Each row is one of 15 crystals that contain gallium. The columns give density, band gap and longitudinal speed of sound. Every value was calculated with PBEsol, using Quantum ESPRESSO 7.5.

\begin{tabular}{lrrr}
\hline
crystal & density (g/cm³) & band gap (eV) & longitudinal speed of sound (km/s) \\
\hline
GaP (rock salt) & 5.088 & 0.00 & 5.311 \\
GaInCu2Se4 (I-4) & 5.746 & 0.00 & 4.221 \\
GaRh (P2\_13) & 10.353 & 0.00 & 5.362 \\
Sc2GaN3 (Immm) & 5.249 & 0.79 & 8.563 \\
Ga3SbAs2 (I-4m2) & 5.416 & 0.00 & 4.521 \\
Y3GaO6 (R3) & 5.551 & 4.23 & 6.502 \\
Ga2Hg (antifluorite) & 8.684 & 0.00 & 2.542 \\
YGa2N3 (I-4m2) & 5.606 & 1.07 & 5.950 \\
ScGa3 (Cu3Au type) & 6.373 & 0.00 & 4.726 \\
GaN (rock salt) & 7.397 & 0.54 & 7.728 \\
GaIn2As3 (I-4m2) & 5.507 & 0.00 & 4.247 \\
GaAl3N4 (P-4m2) & 4.010 & 3.14 & 9.371 \\
Ga3NiRu2 (P-3m1) & 10.100 & 0.00 & 5.729 \\
GaCuO2 (R-3m) & 6.288 & 0.93 & 6.333 \\
GaIn2N3 (Immm) & 8.155 & 0.32 & 6.407 \\
\hline
\end{tabular}

The longitudinal speed of sound spans from 2.542 km/s for Ga2Hg to 9.371 km/s for GaAl3N4. The longitudinal speed of sound and the band gap tend to rise together. Crystals with a higher longitudinal speed of sound mostly have a larger band gap. Not every pair fits. For GaN, the longitudinal speed of sound is 7.728 km/s, higher than the 5.950 km/s of YGa2N3. Its band gap of 0.54 eV is smaller than the 1.07 eV of YGa2N3. Sc2GaN3 and Y3GaO6 form another exception. Sc2GaN3 has the higher longitudinal speed of sound, at 8.563 km/s against 6.502 km/s. Yet its band gap is smaller, at 0.79 eV against 4.23 eV. By longitudinal speed of sound, Y3GaO6 and GaIn2N3 are almost equal, at 6.502 km/s and 6.407 km/s. By band gap, they are not, at 4.23 eV and 0.32 eV.